Comparing net spin moment per atom and formation energy across crystals of space group C2/m

Below, the table shows the net spin moment per atom and formation energy of 12 crystals of space group C2/m, as we calculate them with PBEsol in GPAW.

```
crystal,net moment per atom (μB),formation energy (eV/atom)
FeNiB8,0.105,0.0573
Sr2RuBiO6,0.297,-1.8745
Au4Mo,0.000,0.2499
AlInCu2Sn2O8,0.035,-1.4458
ZrMnAu,0.956,-0.1236
Fe2Ni5,1.167,-0.0315
Co3Ni,1.364,0.0134
FeCo2Pd2,1.395,0.0495
Zn4Fe3,0.920,0.0486
V3IrO8,0.134,-1.9995
Ca2Mn3O8,0.692,-2.2186
Cs2CrFeCl6,0.705,-1.3907
```

The net spin moment per atom ranges from 0.000 μB for Au4Mo up to 1.395 μB for FeCo2Pd2. For this set of crystals, knowing the formation energy tells us little about the net spin moment per atom. Averaged over the 4 crystals that contain oxygen, the net spin moment per atom is 0.289 μB. For the remaining crystals, the mean is 0.827 μB.